**Calculated outward shift of the neighbours, gap between filled and empty levels and maximum shift of a host atom for tellurium vacancies in crystals that contain tellurium**

For 9 tellurium vacancies in crystals that contain tellurium, outward shift of the neighbours, gap between filled and empty levels and maximum shift of a host atom were computed with PBE+D3(BJ), using the unnamed code, and are collected below.

```
crystal      crystal structure                                                defect  mean outward shift of neighbours (Å)  gap between filled and empty levels (eV)  max. shift of a host atom (Å)
BiSb3Te3Se3                 Pm  Te vacancy (next to 1 Bi and 2 Sb), cell of 39 atoms                                -0.208                                       0.3                            0.7
As2Te3                    C2/m            Te vacancy (site 2 of 3), cell of 29 atoms                                 0.155                                       0.0                            0.7
BiSb5Te9                    Cm            Te vacancy (site 6 of 9), cell of 29 atoms                                -0.155                                       0.2                            0.6
BiSb3Te6                    Cm            Te vacancy (site 2 of 6), cell of 29 atoms                                -0.157                                       0.3                            0.4
Bi3Te2Se                  P3m1            Te vacancy (site 4 of 4), cell of 35 atoms                                -0.168                                       0.1                            0.3
Ga3InTe2Se2               P3m1           Te vacancy (next to 3 Ga), cell of 31 atoms                                -0.236                                       0.0                            0.2
Bi2Te3                    R-3m            Te vacancy (3-fold site), cell of 34 atoms                                -0.168                                       0.4                            0.2
BiSb3Te5Se                  Cm            Te vacancy (site 3 of 5), cell of 29 atoms                                -0.159                                       0.2                            0.2
WMoTe2S2                 P-6m2                          Te vacancy, cell of 23 atoms                                -0.092                                       0.0                            0.1
```

Knowing the gap between filled and empty levels of a crystal here says little about its maximum shift of a host atom.